# Lattice parameter a, density, maximum zone-centre phonon frequency without LO shift and minimum optical phonon frequency of crystals of space group Fm-3m that contain bromine

For 8 crystals of space group Fm-3m that contain bromine, we calculated the lattice parameter a, density, maximum zone-centre phonon frequency without LO shift and minimum optical phonon frequency with PBE, running VASP. Here is what came out.

\begin{tabular}{lrrrr}
\hline
crystal & a (Å) & density (g/cm³) & max. phonon at Γ, no LO shift (cm⁻¹) & min. optical phonon at Γ (cm⁻¹) \\
\hline
Cs2InAuBr6 & 11.178 & 5.03 & 140.5 & -35.3 \\
Ag2SeBr6 & 10.218 & 4.82 & 218.2 & -78.9 \\
Cs2InCuBr6 & 10.942 & 4.68 & 144.5 & -58.8 \\
Cs2PtBr6 & 11.054 & 4.62 & 218.1 & 31.3 \\
Rb2PtBr6 & 10.751 & 4.52 & 221.7 & 15.3 \\
K2InAuBr6 & 11.054 & 4.28 & 155.6 & -33.2 \\
K2PtBr6 & 10.572 & 4.23 & 224.8 & -26.5 \\
Cs2LiInBr6 & 11.093 & 4.22 & 181.9 & 19.6 \\
\hline
\end{tabular}

The lattice parameter a ranges from 10.218 Å for Ag2SeBr6 up to 11.178 Å for Cs2InAuBr6. On the whole, the lattice parameter a goes down as the maximum zone-centre phonon frequency without LO shift goes up, although some crystals may not fit the trend. A case that breaks the pattern is Cs2LiInBr6 next to Cs2InCuBr6. Its maximum zone-centre phonon frequency without LO shift is higher, 181.9 cm⁻¹ compared with 144.5 cm⁻¹, and still its lattice parameter a is larger, 11.093 Å compared with 10.942 Å. The lattice parameter a grows steadily along K2PtBr6 10.572 Å, Rb2PtBr6 10.751 Å, Cs2PtBr6 11.054 Å, where only one element moves down its group. If we take only the 4 crystals that contain indium, their mean lattice parameter a is 11.067 Å, while the rest of the table averages 10.649 Å.

PBE usually gives volumes slightly larger than measured, and so densities that are slightly too low. Where the table gives a negative frequency, the frequency is really imaginary, so that structure is not stable in the form shown. Calculations of this kind don't show whether all of these crystals can be made, and some of them exist only on paper.